## Calculated volume per atom and Fermi velocity of crystals that contain silicon

For 7 crystals that contain silicon, the table reports volume per atom and Fermi velocity as obtained from calculations with r2SCAN. These calculations were carried out in the unnamed code.

| crystal | structure | volume per atom (Å³) | mean Fermi velocity (×10⁵ m/s) |
|---|---|---|---|
| FeSi | CsCl type | 10.14 | 1.74 |
| HfTiSi2 | Cmmm | 15.94 | 4.07 |
| ZrNbSiN | R3m | 14.76 | 3.73 |
| Ta2SiGe | Cmmm | 16.12 | 7.82 |
| Mo2SiGe | Cmmm | 14.85 | 5.62 |
| VSi | rock salt | 14.42 | 4.04 |
| W2SiC | P4/mmm | 13.02 | 5.49 |

Crystals with a higher Fermi velocity tend to have a larger volume per atom. One exception concerns W2SiC and ZrNbSiN. Of the two, W2SiC has the higher Fermi velocity, at 5.49 ×10⁵ m/s compared with 3.73 ×10⁵ m/s. Its volume per atom of 13.02 Å³ is nevertheless smaller than the 14.76 Å³ found for ZrNbSiN. Across the table, the volume per atom is largest for Ta2SiGe and smallest for FeSi. The two values are 16.12 Å³ and 10.14 Å³.